### Films with (001) faces: calculated ionisation energy and surface energy relative to the bulk and H2

Below are calculated values of the ionisation energy and surface energy relative to the bulk and H2 for 14 films with (001) faces. The method is PBE, and the program is GPAW.

```
crystal	crystal structure	film	ionisation energy (eV)	surface energy against bulk and H2 (J/m²)
SiSn(001)	Pmma	18.3 Å, H-capped	4.25	0.843
SiGeSn2(001)	C2/m	22.5 Å, H-capped	4.31	0.710
SiGe(001)	Pmma	11.2 Å, H-capped	4.82	0.680
Sn(001)	diamond	5.0 Å, H-capped	5.46	0.612
Ge(001)	diamond	10.1 Å, H-capped	4.78	0.607
Ge5Sn(001)	C2/m	10.7 Å, H-capped	4.59	0.532
SiGe4(001)	C2/m	11.0 Å, H-capped	4.77	0.528
SiGe2Sn(001)	C2/m	7.1 Å, H-capped	4.72	0.489
Si(001)	diamond	4.1 Å, H-capped	5.67	0.463
Si4Ge(001)	C2/m	8.3 Å, H-capped	5.04	0.395
SiGe6(001)	C2/m	9.2 Å, H-capped	4.39	0.290
SiGe2(001)	Cmcm	9.9 Å, H-capped	4.43	0.232
Si3Ge(001)	Cmcm	7.8 Å, H-capped	4.70	0.167
Si2Ge(001)	C2/c	6.5 Å, H-capped	4.70	0.151
```

Of all crystals in the table, SiSn(001) has the highest surface energy relative to the bulk and H2, at 0.843 J/m². The lowest surface energy relative to the bulk and H2 belongs to Si2Ge(001), at 0.151 J/m². The ionisation energy does not follow the surface energy relative to the bulk and H2 in any clear way in this table. The 5 crystals that contain tin have a mean surface energy relative to the bulk and H2 of 0.637 J/m². For the others, the mean is 0.390 J/m².